### Calculated density and mean nearest-neighbour distance for crystals of space group P6_3/mmc

We ran PBEsol calculations in VASP 6.6.1 for 11 crystals of space group P6_3/mmc, and the table gives their density and mean nearest-neighbour distance. Mean atomic masses are listed for reference. They follow from the formula alone.

| crystal | density (g/cm³) | mean atomic mass (u) | mean nearest-neighbour distance (Å) |
|---|---|---|---|
| NiS | 5.1 | 45.4 | 2.13 |
| Ba3Ta2PbO9 | 7.5 | 75.0 | 2.16 |
| Zr2CO | 7.0 | 52.6 | 2.29 |
| CsInO2 | 7.0 | 69.9 | 2.43 |
| SiGe2 | 5.6 | 57.8 | 2.70 |
| MgTi2 | 3.7 | 40.0 | 2.74 |
| TiAl3 | 3.4 | 32.2 | 2.76 |
| CuHg3 | 14.4 | 166.3 | 2.82 |
| ScSb | 4.5 | 83.4 | 2.86 |
| LaAl3 | 4.2 | 55.0 | 2.87 |
| LaInGe | 7.2 | 108.8 | 2.87 |

Crystals with a higher density mostly have a higher mean atomic mass as well. Zr2CO and ScSb go against this. The density is 7.0 g/cm³ for Zr2CO and 4.5 g/cm³ for ScSb, while the mean atomic mass is 52.6 u for Zr2CO and 83.4 u for ScSb, so Zr2CO has the lower mean atomic mass despite its higher density.

The lower density of ScSb comes from its larger volume per atom: 30.457 Å³ for ScSb and 12.547 Å³ for Zr2CO. This outweighs the heavier atoms of ScSb. Another case that does not fit is NiS compared with LaAl3. With 5.1 g/cm³, NiS has a higher density than LaAl3 with 4.2 g/cm³, and still the mean atomic mass of NiS (45.4 u) is lower than that of LaAl3 (55.0 u). Although the atoms of LaAl3 are heavier, it is the less dense of the two, because its volume per atom is 21.680 Å³ compared with 14.808 Å³ for NiS. The highest density in the table belongs to CuHg3, at 14.4 g/cm³. At the other end is TiAl3, with 3.4 g/cm³.